Tabulated band gap, volume per atom and density of crystals of three elements

The table below lists the band gap, volume per atom and density of 13 crystals of three elements, as calculated with PW91+U in VASP 6.6.1. The mean atomic mass listed in the table is obtained from the formula and not from the calculations.

```
crystal          structure  mean atomic mass (u)  band gap (eV)  volume per atom (Å³)  density (g/cm³)
TiSiO4                Cmmm                    23           1.46                  9.48             4.09
SiGeO4                Cmmm                    27           2.73                  8.86             5.15
Mg3NCl3              Pm-3m                    28           2.28                 17.02             2.69
CaCuO2              P4/mmm                    34           0.00                 11.93             4.72
SnSiO4                Cmmm                    35           1.83                 10.21             5.72
Ni3NCl3              Pm-3m                    42           0.00                 13.38             5.25
Zn3NCl3              Pm-3m                    45           0.24                 16.05             4.68
CaCdO2              P4/mmm                    46           0.00                 14.94             5.13
BaTiO3    cubic perovskite                    47           1.99                 13.30             5.82
BaMoO3    cubic perovskite                    56           0.00                 13.53             6.90
Ta2Hg2O7             Fd-3m                    80           0.53                 13.56             9.74
KMnI3             P6_3/mmc                    95           2.82                 41.00             3.85
CsMnI3            P6_3/mmc                   114           3.08                 43.38             4.35
```

As a rule, though not without exceptions, the crystals with the larger volume per atom are also those with the higher mean atomic mass. The tendency is not followed by Mg3NCl3 and BaTiO3. Here Mg3NCl3 has the larger volume per atom, 17.02 Å³ compared with 13.30 Å³, while its mean atomic mass of 28 u is lower than the value of 47 u for BaTiO3. A close match in volume per atom does not imply a close match in mean atomic mass. The volume per atom of Ni3NCl3 is 13.38 Å³ and that of Ta2Hg2O7 is 13.56 Å³, while the corresponding mean atomic masses are 42 u and 80 u.